### Computed effective hole mass and minimum direct gap of crystals that contain oxygen

Here I collect 9 crystals that contain oxygen and give their effective hole mass and minimum direct gap, each calculated with PBE+D3 using CP2K. All structures come from an earlier relaxation with PBEsol.

```
crystal    structure  hole mass (mₑ)  minimum direct gap (eV)
LaAlO3          Imma            1.58                    3.781
Si3SnO8         Immm            1.42                    3.436
Ga2O3           R-3c            1.38                    2.938
AlGaIn2O6      P-6m2            1.84                    2.170
In2Ge2O7        C2/m            1.33                    1.987
SnTeO4          Cmmm            0.64                    1.766
GeTeO4          Cmmm            0.57                    1.652
AlInCdO4         R3m            2.57                    1.158
SnO2          rutile            1.50                    0.913
```

Of all the crystals here, AlInCdO4 has the largest effective hole mass (2.57 mₑ), while GeTeO4 has the smallest (0.57 mₑ). There is no clear tendency linking the effective hole masses and the minimum direct gaps of these crystals. The mean effective hole mass is 2.00 mₑ for the 3 crystals that contain aluminium and 1.14 mₑ for all other crystals here.